Calculated minimum optical phonon frequency, volume per atom and elastic constant C12 of crystals of four elements

In the table that follows, 10 crystals of four elements are listed together with their minimum optical phonon frequency, volume per atom and elastic constant C12. These values were not measured but calculated, with MACE-MPA-0 in MACE. The mean atomic mass was not a result of the calculations. It followed directly from the formula.

<table>
<tr><th>crystal</th><th>structure</th><th>mean atomic mass (u)</th><th>min. optical phonon at Γ (cm⁻¹)</th><th>volume per atom (Å³)</th><th>C12 (GPa)</th></tr>
<tr><td>Sc2Ga3In3O12</td><td>R3</td><td>42</td><td>99.7</td><td>11.67</td><td>141.4</td></tr>
<tr><td>TaAlNiAg</td><td>F-43m</td><td>94</td><td>97.2</td><td>15.21</td><td>162.8</td></tr>
<tr><td>ZnCo3NiCu3</td><td>P-6m2</td><td>61</td><td>84.5</td><td>11.59</td><td>140.0</td></tr>
<tr><td>BaCaZn2Ge2</td><td>P-6m2</td><td>76</td><td>63.5</td><td>25.19</td><td>31.0</td></tr>
<tr><td>Al5Ga2BN8</td><td>P3m1</td><td>25</td><td>45.4</td><td>10.37</td><td>634.2</td></tr>
<tr><td>Sc2CuAgO4</td><td>P-6m2</td><td>41</td><td>36.9</td><td>13.70</td><td>65.2</td></tr>
<tr><td>HfHgCO</td><td>P3m1</td><td>102</td><td>25.1</td><td>16.73</td><td>100.8</td></tr>
<tr><td>HfNb2V3N6</td><td>P3m1</td><td>50</td><td>24.8</td><td>9.97</td><td>199.6</td></tr>
<tr><td>AlGaHg2O4</td><td>P-3m1</td><td>70</td><td>−93.4</td><td>13.23</td><td>102.7</td></tr>
<tr><td>ZrTaPb2O6</td><td>Fm-3m</td><td>78</td><td>−111.5</td><td>14.28</td><td>102.1</td></tr>
</table>

The highest elastic constant C12 in the table was that of Al5Ga2BN8, 634.2 GPa, and the lowest was that of BaCaZn2Ge2, 31.0 GPa. The volume per atom and the elastic constant C12 largely ran against each other: a larger volume per atom usually came with a lower elastic constant C12. An exception was found in TaAlNiAg and AlGaHg2O4. Although the volume per atom was larger for TaAlNiAg (15.21 Å³) than for AlGaHg2O4 (13.23 Å³), the elastic constant C12 of TaAlNiAg was higher: 162.8 GPa against 102.7 GPa. The 3 crystals that contain aluminium had a mean elastic constant C12 of 299.9 GPa, the others one of 111.4 GPa.

Negative values in the phonon table were read as imaginary frequencies. Where one appeared, the structure was taken to be unstable in the form considered.